### Table of mean nearest-neighbour distances for crystals that contain oxygen

The following table collects the calculated mean nearest-neighbour distances of 11 crystals that contain oxygen. The calculations were carried out in MACE at the MACE-MPA-0 level. The mean atomic mass given in the table is not a result of the calculations but follows directly from the chemical formula.

\begin{tabular}{lrrr}
\hline
crystal & structure & mean nearest-neighbour distance (Å) & mean atomic mass (u) \\
\hline
LiO & P6\_3/mmc & 1.8260 & 11 \\
BPS2O2 & C2 & 1.6586 & 23 \\
Cu3PO4F3 & R3 & 1.7392 & 31 \\
FeSbO4 & Cmmm & 2.0125 & 40 \\
Ca3VBiO7 & I4mm & 2.0830 & 41 \\
BaSr2CaZr4O12 & Imm2 & 2.1723 & 45 \\
LiLaSn2O6 & I-42m & 2.1482 & 48 \\
Y5In3O12 & P1 & 2.2054 & 49 \\
BaSr3Ta2In2O12 & I4mm & 2.1764 & 59 \\
KLaHfPbO6 & F-43m & 2.2405 & 66 \\
SrHgO2 & R-3m & 2.1419 & 80 \\
\hline
\end{tabular}

The mean atomic mass and the mean nearest-neighbour distance tend to rise together across the table. Of SrHgO2 and Y5In3O12, it is SrHgO2 that has the higher mean atomic mass (80 u, against 49 u for Y5In3O12). Its mean nearest-neighbour distance, however, is smaller: 2.1419 Å against 2.2054 Å. With respect to the mean nearest-neighbour distance, the extremes are KLaHfPbO6 at 2.2405 Å and BPS2O2 at 1.6586 Å.